For 10 crystals of space group Cmc2_1, the shear modulus, electronic permittivity, Poisson's ratio and effective electron mass were calculated with PBEsol in the unnamed plane-wave code. The results are given in the following table.

\begin{tabular}{lrrrr}
\hline
crystal & shear modulus (GPa) & electronic relative permittivity & Poisson's ratio & electron mass (mₑ) \\
\hline
YTaO4 & 71.38 & 4.83 & 0.2299 & 1.64 \\
B3As2N & 169.78 & 9.38 & 0.1514 & 0.36 \\
LuTaO4 & 64.97 & 4.82 & 0.2479 & 1.70 \\
Al2GaN3 & 114.65 & 4.96 & 0.2563 & 0.27 \\
SrZnF4 & 26.66 & 2.44 & 0.3321 & 0.53 \\
Al3P2N & 56.46 & 8.14 & 0.2878 & 0.35 \\
Al2InN3 & 87.36 & 5.53 & 0.2871 & 0.25 \\
Si2N2O & 92.72 & 3.40 & 0.2024 & 0.46 \\
Mg2AsN3 & 70.47 & 4.81 & 0.2778 & 0.27 \\
Ga2BP3 & 72.79 & 10.98 & 0.2215 & 0.30 \\
\hline
\end{tabular}

The shear modulus ranges from 26.66 GPa for SrZnF4 to 169.78 GPa for B3As2N. The data indicate that Poisson's ratio and shear modulus tend to move in opposite directions. A higher Poisson's ratio is mostly accompanied by a lower shear modulus. One exception is Al2GaN3, compared with Ga2BP3. Although the Poisson's ratio of Al2GaN3 is higher (0.2563 against 0.2215), its shear modulus (114.65 GPa) is higher than that of Ga2BP3 (72.79 GPa). Separating the 6 crystals that contain nitrogen from the rest gives mean shear moduli of 98.57 GPa and 58.95 GPa, respectively.